Calculated Debye temperature, formation energy and maximum zone-centre phonon frequency without LO shift for crystals that contain tin

The table below lists Debye temperature, formation energy and maximum zone-centre phonon frequency without LO shift for 7 crystals that contain tin. All values are calculated, using PET-OMat-S in UPET 0.3.1.

```
crystal        structure  elastic Debye temperature (K)  formation energy (eV/atom)  max. phonon at Γ, no LO shift (cm⁻¹)
Mn2CrSn          Heusler                          314.9                        0.19                                 237.4
ThPtSn      half-Heusler                          215.7                       -1.07                                 134.5
Cd3Pt3SnSb            Pm                          156.2                       -0.27                                 183.0
Ni3SiSn3              Cm                          303.8                       -0.21                                 275.8
HfSnS4                Pc                          306.0                       -0.82                                 343.1
Ge2SnPb               Cm                          195.6                        0.15                                 205.5
Si4SnC5               Cm                          875.8                       -0.01                                 844.3
```

Debye temperature and maximum zone-centre phonon frequency without LO shift tend to go together. Where the Debye temperature is higher, the maximum zone-centre phonon frequency without LO shift is usually higher too. The trend breaks for Mn2CrSn and Ni3SiSn3. Their Debye temperatures are 314.9 K and 303.8 K, their maximum zone-centre phonon frequencies without LO shift 237.4 cm⁻¹ and 275.8 cm⁻¹. So Mn2CrSn has the higher Debye temperature but a lower maximum zone-centre phonon frequency without LO shift. The highest Debye temperature in the table belongs to Si4SnC5 (875.8 K). The lowest belongs to Cd3Pt3SnSb (156.2 K).